# Films with (11-20) faces: density of states near the Fermi level and work function

For 12 films with (11-20) faces, the table gives density of states near the Fermi level and work function as calculated with LDA in SIESTA 5.4.2. The crystal structures were relaxed beforehand with another method, PBEsol.

| crystal | crystal structure | film | DOS within 0.2 eV of the Fermi level (states/eV per atom) | work function (eV) |
|---|---|---|---|---|
| InNi2AuBi(11-20) | P3m1 | 4.4 Å | 0.67 | 4.6 |
| Co2NiSi6(11-20) | P-3m1 | 5.7 Å | 0.53 | 4.9 |
| WN(11-20) | WC type | 7.1 Å | 0.65 | 4.6 |
| Si2GeC(11-20) | R3m | 6.7 Å | 0.33 | 4.6 |
| TiO(11-20) | WC type | 7.0 Å | 0.88 | 3.4 |
| AlCo(11-20) | WC type | 8.1 Å | 0.88 | 4.2 |
| MoN(11-20) | WC type | 8.5 Å | 0.63 | 4.5 |
| Al4NiHg(11-20) | R-3m | 6.2 Å | 0.46 | 4.4 |
| NiPtRu2(11-20) | P3m1 | 6.7 Å | 1.47 | 4.8 |
| Ta2CN(11-20) | P3m1 | 8.1 Å | 0.48 | 4.2 |
| InAgSeS(11-20) | R3m | 5.8 Å | 0.49 | 4.9 |
| HfVN2(11-20) | P-6m2 | 7.1 Å | 0.61 | 2.8 |

At the top of the range, NiPtRu2(11-20) reaches a density of states near the Fermi level of 1.47 states/eV per atom. At the bottom stands Si2GeC(11-20) with 0.33 states/eV per atom. The density of states near the Fermi level does not follow the work function in any clear way across these crystals.